These are calculated values, not measured ones: minimum direct gap and ionisation energy for 9 films that contain chlorine, computed with r2SCAN using VASP.

```
crystal          crystal structure    film  minimum direct gap (eV)  ionisation energy (eV)
KClO3(11-20)                   R3m   8.6 Å                      5.9                     6.8
BaClF(100)                  P4/nmm   8.7 Å                      5.9                     6.6
CsCl(110)                CsCl type  14.1 Å                      5.2                     5.7
Cs3BrCl2(11-20)              P-3m1   9.9 Å                      4.6                     5.5
K5Br2Cl3(100)                 C2/m  19.9 Å                      4.5                     6.6
ThCl4(110)                I4_1/amd  14.9 Å                      4.1                     8.5
CdHClO(11-20)               P6_3mc   3.7 Å                      4.0                     7.8
TlCl(001)                rock salt  19.0 Å                      3.2                     5.7
CsGeCl3(11-20)                 R3m  11.6 Å                      3.1                     5.9
```

In this table the minimum direct gap and the ionisation energy show no clear relation.